**Data set of maximum shift of a host atom and maximum gap near the Fermi level for arsenic vacancies**

Each row of the table is one of 7 arsenic vacancies, and the columns give the maximum shift of a host atom and maximum gap near the Fermi level. All values come from calculations with PBEsol, run in GPAW 26.7.0.

```
crystal    crystal structure                                                                  defect  max. shift of a host atom (Å)  max. gap near the Fermi level (eV)
Al2AsP                   R3m  As vacancy, +1.2% biaxial strain in the (0001) plane, cell of 51 atoms                           0.36                               1.098
MgSiAs2O8               Amm2                              As vacancy (site 1 of 2), cell of 23 atoms                           0.71                               0.975
AlInAs2                P-4m2   As vacancy, +2.4% biaxial strain in the (001) plane, cell of 31 atoms                           0.55                               0.842
In2AsP                   R3m                                            As vacancy, cell of 27 atoms                           0.49                               0.839
GaAlAs2                   Cm                              As vacancy (site 4 of 4), cell of 31 atoms                           0.50                               0.694
AlAs                  Cmc2_1   As vacancy, −1% biaxial strain in the (10-10) plane, cell of 31 atoms                           0.51                               0.538
Ga3AlAs4                Amm2                    As vacancy (next to 2 Al and 2 Ga), cell of 31 atoms                           0.37                               0.319
```

The As vacancy in MgSiAs2O8 has the largest maximum shift of a host atom in this set, 0.71 Å, while the As vacancy in Al2AsP has the smallest, 0.36 Å. Knowing the maximum shift of a host atom of a crystal in this set does not tell you much about its maximum gap near the Fermi level.